Listed below are the mean nearest-neighbour distance and lattice parameter c of 6 crystals of the CdI2 type, each computed at the revPBE level with SIESTA.

\begin{tabular}{lrr}
\hline
crystal & mean nearest-neighbour distance (Å) & c (Å) \\
\hline
Ag2Au & 2.956 & 7.26 \\
NbW2 & 2.753 & 6.51 \\
NbRe2 & 2.734 & 7.08 \\
NbMo2 & 2.715 & 6.30 \\
Al2Cu & 2.601 & 6.30 \\
Ta2Nb & 2.987 & 7.34 \\
\hline
\end{tabular}

The lattice parameter c tended to be larger where the mean nearest-neighbour distance was larger, with some exceptions. An exception was NbW2, whose mean nearest-neighbour distance of 2.753 Å exceeded the 2.734 Å of NbRe2, while its lattice parameter c of 6.51 Å was smaller than the 7.08 Å of NbRe2.